Calculations with PET-OMat-S+D3(BJ) in UPET give the surface energy and mean nearest-neighbour distance of 15 films that contain silicon. The table collects the results.

\begin{tabular}{lrrrr}
\hline
crystal & crystal structure & film & surface energy (J/m²) & mean nearest-neighbour distance (Å) \\
\hline
Si2CN4(100) & Aea2 & 8.3 Å & 1.4 & 1.48 \\
SiO2(110) & I-4 & 6.2 Å & 1.7 & 1.59 \\
Si3N4(0001) & P6\_3/m & 7.3 Å & 3.1 & 1.68 \\
Sc2Si2O7(110) & C2/m & 15.2 Å & 1.1 & 1.72 \\
HfSiO4(110) & I4\_1/amd & 4.7 Å & 1.5 & 1.73 \\
TiSiC2(11-20) & P6\_3mc & 4.9 Å & 2.3 & 1.87 \\
SrSiN2(010) & P2\_1/c & 7.3 Å & 1.8 & 1.90 \\
SiPbC2(11-20) & P3m1 & 6.8 Å & 1.3 & 1.94 \\
NiRuSi2(001) & P2\_1 & 4.6 Å & 2.5 & 2.36 \\
W2MoSi6(001) & C222 & 13.2 Å & 2.4 & 2.50 \\
Ti3Pt3SiGe2(100) & I-4m2 & 8.4 Å & 2.5 & 2.50 \\
WMo2Si6(001) & C222 & 19.7 Å & 2.4 & 2.51 \\
ZrPtSi(110) & half-Heusler & 8.6 Å & 2.4 & 2.54 \\
NaSi2(001) & P4\_132 & 8.0 Å & 0.6 & 2.56 \\
CsRbSiI5Br(010) & Imm2 & 11.9 Å & 0.2 & 2.89 \\
\hline
\end{tabular}

Knowing the mean nearest-neighbour distance of a crystal in this table does not tell us much about its surface energy. At the top of the range lies CsRbSiI5Br(010), with a mean nearest-neighbour distance of 2.89 Å. At the bottom lies Si2CN4(100), with 1.48 Å. In mean nearest-neighbour distance, ZrPtSi(110) and NaSi2(001) are nearly alike, at 2.54 Å and 2.56 Å. In surface energy they differ clearly, at 2.4 J/m² and 0.6 J/m².